Calculated values for crystals of the Cu3Au type that contain lead, linear thermal expansion coefficient at 300 K, Grüneisen parameter, density and heat capacity at 300 K

For 8 crystals of the Cu3Au type that contain lead we calculated the linear thermal expansion coefficient at 300 K, Grüneisen parameter, density and heat capacity at 300 K with PBEsol, using Quantum ESPRESSO 7.5. The results are collected in the table below.

```
crystal  linear thermal expansion at 300 K (×10⁻⁶/K)  Grüneisen parameter at 300 K  density (g/cm³)  isobaric heat capacity at 300 K (J/(K·mol of atoms))
Pt3Pb                                             12                         3.134            19.63                                                    26
Pd3Pb                                             13                         2.539            13.30                                                    25
LaPb3                                             17                         2.012            10.87                                                    26
YPb3                                              20                         2.222            10.65                                                    26
CaPb3                                             21                         1.904             9.53                                                    26
SnPb3                                             23                         2.409            10.58                                                    26
NaPb3                                             24                         1.875             9.41                                                    26
Ag3Pb                                             24                         2.968            11.48                                                    26
```

The density spans a range from 9.41 g/cm³ for NaPb3 up to 19.63 g/cm³ for Pt3Pb. In most rows, a higher density is paired with a larger Grüneisen parameter. Treat this as a tendency, not a rule. When LaPb3 and SnPb3 are compared, the tendency is reversed: LaPb3 has the higher density, 10.87 g/cm³ against 10.58 g/cm³, yet its Grüneisen parameter is smaller, 2.012 against 2.409.